The table lists the substitution energy, distance to the site's neighbours and density of states near the Fermi level of 10 tin-doped crystals, calculated with PBEsol in the unnamed code.

```
crystal    crystal structure                      defect  substitution energy (eV)  mean distance to neighbours (Å)  DOS within 0.4 eV of the Fermi level (states/eV per atom)
Ta2NbWMo2               Cmm2  Sn-doped, cell of 24 atoms                     0.806                             2.81                                                      0.681
TiSe               NiAs type  Sn-doped, cell of 36 atoms                     4.002                             2.74                                                      0.678
AlRu               CsCl type  Sn-doped, cell of 32 atoms                     1.071                             2.76                                                      0.636
Zr5Ge3              P6_3/mcm  Sn-doped, cell of 32 atoms                     0.854                             2.99                                                      0.550
Al3NiCuPt                R3m  Sn-doped, cell of 24 atoms                     0.225                             2.75                                                      0.494
In2Pt           antifluorite  Sn-doped, cell of 24 atoms                     1.589                             2.96                                                      0.371
Al3Ni2                 P-3m1  Sn-doped, cell of 30 atoms                     0.537                             2.74                                                      0.273
HfSi2                   Cmcm  Sn-doped, cell of 30 atoms                     0.906                             2.78                                                      0.269
Pt2PbO4                  P-1  Sn-doped, cell of 28 atoms                    −0.908                             2.08                                                      0.218
NbAl3                 I4/mmm  Sn-doped, cell of 36 atoms                     1.183                             2.87                                                      0.188
```

- In this table, the density of states near the Fermi level and the substitution energy show no clear relation.
- Sn-doped Ta2NbWMo2 and Sn-doped TiSe have almost the same density of states near the Fermi level (0.681 states/eV per atom and 0.678 states/eV per atom) but clearly different substitution energy (0.806 eV and 4.002 eV).
- In this set, Sn-doped NbAl3 has the lowest density of states near the Fermi level, 0.188 states/eV per atom, and Sn-doped Ta2NbWMo2 the highest, 0.681 states/eV per atom.

All defects are treated as neutral. Their energies are given for atoms exchanged with the pure elements.